For 10 crystals of space group Cmmm, mean nearest-neighbour distance and density were computed. The method was SevenNet-l3i5, and the program was SevenNet 0.13.0. The table shows the results. The column for mean atomic mass is not a result of the calculations. It is taken from the formula.

| crystal | mean nearest-neighbour distance (Å) | density (g/cm³) | mean atomic mass (u) |
|---|---|---|---|
| VW | 2.649 | 13.10 | 117.4 |
| Hf2Ag | 3.055 | 12.58 | 155.0 |
| AlCu2Pt | 2.584 | 10.66 | 87.3 |
| HfSnO4 | 2.094 | 7.86 | 60.2 |
| HfGeO4 | 1.956 | 7.77 | 52.5 |
| HfSiO4 | 1.861 | 7.24 | 45.1 |
| CeLuMgGe2 | 2.787 | 7.08 | 96.9 |
| NbSbO4 | 2.057 | 5.57 | 46.4 |
| LiInO2 | 2.021 | 4.60 | 38.4 |
| Ti3GeO8 | 1.936 | 4.55 | 28.7 |

- Sorted by mean atomic mass, the crystals show a mostly rising mean nearest-neighbour distance. A crystal with a higher mean atomic mass usually has a larger mean nearest-neighbour distance.
- VW does not follow this. Its mean atomic mass is higher than that of CeLuMgGe2, 117.4 u against 96.9 u. Yet its mean nearest-neighbour distance is smaller: 2.649 Å against 2.787 Å.
- The mean nearest-neighbour distance is largest for Hf2Ag (3.055 Å) and smallest for HfSiO4 (1.861 Å).
- In the series HfSiO4 1.861 Å, HfGeO4 1.956 Å, HfSnO4 2.094 Å, one element changes down its group. The mean nearest-neighbour distance rises at every step.